Below are 9 crystals that contain tungsten with their volume per atom and density, calculated with r2SCAN using VASP. The mean atomic mass is set by the formula alone, not by the calculations.

| crystal | volume per atom (Å³) | density (g/cm³) | mean atomic mass (u) |
|---|---|---|---|
| TiW (Cmm2) | 16.231 | 11.852 | 116 |
| Cs2WBr6 (Fm-3m) | 34.678 | 4.943 | 103 |
| TaW3N4 (Amm2) | 10.320 | 15.860 | 99 |
| Ta3W2C5 (R-3m) | 10.856 | 14.847 | 97 |
| Hf3WCN3 (P4mm) | 11.403 | 14.077 | 97 |
| Ta3VW2N6 (Pmm2) | 10.286 | 14.065 | 87 |
| Zr4WC5 (R-3m) | 12.417 | 8.142 | 61 |
| Zn3WN4 (Pmn2_1) | 12.245 | 7.391 | 55 |
| Zr2WSiO8 (R3m) | 26.014 | 2.779 | 44 |

Crystals with a higher density tend to have a smaller volume per atom. TiW and Zn3WN4 are an exception. TiW has a higher density than Zn3WN4 (11.852 g/cm³ and 7.391 g/cm³), but a larger volume per atom (16.231 Å³ and 12.245 Å³).

TiW is the denser of the two although it has the larger volume per atom. The reason is that its atoms are heavier on average, 116 u against 55 u for Zn3WN4. Ta3W2C5 and Ta3VW2N6 are another exception. Ta3W2C5 has the higher density (14.847 g/cm³ against 14.065 g/cm³), yet its volume per atom is larger than that of Ta3VW2N6: 10.856 Å³ against 10.286 Å³. The mean atomic mass explains it. For Ta3W2C5 it is 97 u, for Ta3VW2N6 only 87 u, so Ta3W2C5 ends up denser despite its larger volume per atom.